I ran rev-vdW-DF2 calculations in CP2K for 13 crystals that contain arsenic, and the table collects the resulting formation energy, density and mean nearest-neighbour distance. The mean atomic mass in the table is not a calculated result. It follows directly from the formula.

```
crystal     structure  formation energy (eV/atom)  mean atomic mass (u)  density (g/cm³)  mean nearest-neighbour distance (Å)
MgCd5As4        P-42m                        0.04                  88.6            5.532                               2.7686
Sn3As4          Fd-3m                        0.17                  93.7            5.420                               2.7633
Sn3As4          I-43d                        0.13                  93.7            5.442                               2.7058
Sn3As4         P6_3/m                        0.20                  93.7            4.605                               2.7014
AlGa2Sb2As     C222_1                       -0.22                  80.8            4.816                               2.5749
WAs            I4_1md                        0.25                 129.4           13.003                               2.5716
As2Se3           C2/m                       -0.13                  77.4            5.285                               2.5677
AlGaIn2As4        I-4                       -0.30                  78.3            4.919                               2.5339
Ga2AsBr        Pmn2_1                       -0.33                  73.6            4.173                               2.5220
Ga2InAs3         Imm2                       -0.26                  79.8            5.163                               2.5194
TaGaCd2As4       Pmm2                        0.01                  96.9            5.984                               2.5184
GaIn2BAs4         I-4                       -0.08                  76.2            5.416                               2.3138
Al2GaAsN2       I-4m2                       -0.61                  37.8            4.308                               2.0514
```

Looking at the formation energy, the range runs from -0.61 eV/atom for Al2GaAsN2 up to 0.25 eV/atom for WAs. The formation energy and the mean atomic mass broadly move together here. A higher formation energy usually means a higher mean atomic mass, though not in every case.

An example that does not fit is GaIn2BAs4 against Ga2InAs3: -0.08 eV/atom against -0.26 eV/atom in formation energy, but 76.2 u against 79.8 u in mean atomic mass, so the mean atomic mass of GaIn2BAs4 is lower. If you take only the 3 crystals that contain aluminium, their mean formation energy is -0.38 eV/atom. For the others it is 0.00 eV/atom.